Each of the 11 crystals of space group R3 in the table has been treated with MACE-MPA-0 in MACE 0.3.16, and the density, elastic constant C11, Poisson's ratio and elastic constant C12 given there are the results of these calculations.

```
crystal      density (g/cm³)  C11 (GPa)  Poisson's ratio  C12 (GPa)
LaRu2BiO6                8.4        244           0.3699        165
Sc2Al5InO12              4.5        371           0.2696        159
ZnCdSi2O6                5.1        337           0.2777        132
ScCuSn2O6                5.9        252           0.3129        128
Sc2TiInO6                4.8        247           0.3243        127
MgCdGeSnO6               6.2        304           0.2887        126
Co4SiGe3                 8.4        309           0.2859        126
NiSiBi2O6                8.6        245           0.2807        124
Mg2HfTiO6                5.5        295           0.2770        122
ZnCo4Ge3                 8.7        289           0.2909        119
LuGaO3                   8.0        289           0.2967        114
```

The Poisson's ratio ranges from 0.2696 for Sc2Al5InO12 to 0.3699 for LaRu2BiO6. Broadly speaking, Poisson's ratio and elastic constant C11 move in opposite directions: the crystals whose Poisson's ratio is higher mostly show a lower elastic constant C11. A comparison of LuGaO3 with NiSiBi2O6 runs the other way. With 0.2967 against 0.2807, the Poisson's ratio of LuGaO3 is higher, while its elastic constant C11, 289 GPa against 245 GPa, is higher. In the case of Co4SiGe3 and Mg2HfTiO6, the trend fails as well. With 0.2859, the Poisson's ratio of Co4SiGe3 is higher than that of Mg2HfTiO6 (0.2770), whereas the elastic constant C11 of Co4SiGe3, at 309 GPa, is higher than the 295 GPa of Mg2HfTiO6. Similar as they are in Poisson's ratio (0.2777 for ZnCdSi2O6, 0.2807 for NiSiBi2O6), these two crystals are far apart in elastic constant C11 (337 GPa and 245 GPa). Calculations of this kind do not show whether all of these crystals can be made. Some of them exist only on paper.